**Computed maximum zone-centre phonon frequency without LO shift, mean nearest-neighbour distance and formation energy of selected crystals of space group P-6m2**

For 11 crystals of space group P-6m2, the maximum zone-centre phonon frequency without LO shift, mean nearest-neighbour distance and formation energy given below were obtained from SevenNet-0 calculations performed in SevenNet. The mean atomic mass requires no calculation, since it is fixed by the chemical formula.

| crystal | max. phonon at Γ, no LO shift (cm⁻¹) | mean atomic mass (u) | mean nearest-neighbour distance (Å) | formation energy (eV/atom) |
|---|---|---|---|---|
| LiSc4Pb | 200.3 | 66 | 2.9897 | -0.1246 |
| Nb6GePb | 183.3 | 105 | 2.8982 | 0.0165 |
| MgPbSeS | 308.1 | 86 | 2.8399 | -0.8421 |
| NaInPCl | 352.1 | 51 | 2.5096 | -0.4791 |
| Co3Ni5Ru2 | 310.2 | 67 | 2.4924 | 0.1003 |
| Co3Cu | 227.0 | 60 | 2.4907 | 0.0684 |
| Co4GeAs | 248.7 | 64 | 2.3795 | -0.1025 |
| Zr3MoN4 | 634.6 | 53 | 2.2622 | -1.2715 |
| Ni2BrN | 351.3 | 53 | 2.2273 | 0.4510 |
| VW2N3 | 574.7 | 77 | 2.1530 | -0.5220 |
| Sc2AlBiO6 | 835.9 | 42 | 2.0564 | -2.5784 |

Across the table, maximum zone-centre phonon frequency without LO shift and mean nearest-neighbour distance tend to run in opposite directions: crystals with a higher maximum zone-centre phonon frequency without LO shift mostly have a smaller mean nearest-neighbour distance. NaInPCl and Co4GeAs depart from this tendency. NaInPCl has the higher maximum zone-centre phonon frequency without LO shift (352.1 cm⁻¹ against 248.7 cm⁻¹), yet its mean nearest-neighbour distance (2.5096 Å) is larger than that of Co4GeAs (2.3795 Å).